The maximum zone-centre phonon frequency without LO shift and volume per atom of crystals of space group P6_3/mmc

We computed the maximum zone-centre phonon frequency without LO shift and volume per atom of 14 crystals of space group P6_3/mmc at the PET-MAD-S 1.6 level in UPET, and the table gathers the values. The mean atomic mass is not produced by the calculations but is fixed by the formula.

| crystal | max. phonon at Γ, no LO shift (cm⁻¹) | mean atomic mass (u) | volume per atom (Å³) |
|---|---|---|---|
| Na3P | 241 | 25 | 23.1 |
| LiBeAs | 617 | 30 | 15.8 |
| Nb3Al3C5 | 871 | 38 | 11.3 |
| Li2MgSn | 361 | 39 | 21.6 |
| Ti3Al | 305 | 43 | 16.7 |
| Ru2B3 | 723 | 47 | 9.4 |
| Na3Sb | 207 | 48 | 29.0 |
| ZrMo2N3 | 639 | 54 | 10.6 |
| K3Sb | 135 | 60 | 43.2 |
| K2AgAs | 149 | 65 | 28.9 |
| WMo2N3 | 592 | 70 | 10.0 |
| Zr2RuN | 469 | 74 | 15.2 |
| HfNbN2 | 623 | 75 | 11.2 |
| Pt2Si3 | 336 | 95 | 15.9 |

At the top end of the maximum zone-centre phonon frequency without LO shift values sits Nb3Al3C5 with 871 cm⁻¹. At the bottom end is K3Sb with 135 cm⁻¹. On the whole, the volume per atom falls as the maximum zone-centre phonon frequency without LO shift rises. One departure concerns Nb3Al3C5 and WMo2N3. With 871 cm⁻¹, Nb3Al3C5 has a higher maximum zone-centre phonon frequency without LO shift than WMo2N3 with 592 cm⁻¹, but its volume per atom is larger: 11.3 Å³ compared with 10.0 Å³.